Mean nearest-neighbour distance and density of states near the Fermi level of crystals of space group R-3m

The mean nearest-neighbour distance and density of states near the Fermi level shown below were computed for 10 crystals of space group R-3m using LDA in VASP.

| crystal | mean nearest-neighbour distance (Å) | DOS within 0.2 eV of the Fermi level (states/eV per atom) |
|---|---|---|
| YSc4N5 | 2.2482 | 0.035 |
| NaWO2 | 2.1585 | 0.215 |
| Pb2HN | 2.5196 | 0.239 |
| CoNiGe4 | 2.3972 | 0.330 |
| Zr2NiRuSi2 | 2.4859 | 0.387 |
| Zr3V2CN4 | 2.1646 | 0.467 |
| Ca2O | 2.3995 | 0.642 |
| MnW3 | 2.6482 | 0.825 |
| CoPd | 2.5791 | 1.094 |
| CoIr | 2.5473 | 1.333 |

In terms of density of states near the Fermi level, the table spans from YSc4N5, at 0.035 states/eV per atom, up to CoIr, at 1.333 states/eV per atom. Crystals with a larger mean nearest-neighbour distance tend to have a higher density of states near the Fermi level as well.

Not every pair follows this pattern. Although Pb2HN has a larger mean nearest-neighbour distance than Zr3V2CN4, 2.5196 Å versus 2.1646 Å, its density of states near the Fermi level of 0.239 states/eV per atom is lower than that of Zr3V2CN4, which is 0.467 states/eV per atom. Another exception is found in MnW3 and CoIr. Here MnW3 has the larger mean nearest-neighbour distance, 2.6482 Å against 2.5473 Å for CoIr, while its density of states near the Fermi level of 0.825 states/eV per atom is lower than that of CoIr, which is 1.333 states/eV per atom. The mean density of states near the Fermi level is 0.919 states/eV per atom among the 3 crystals that contain cobalt and 0.401 states/eV per atom among the remaining ones.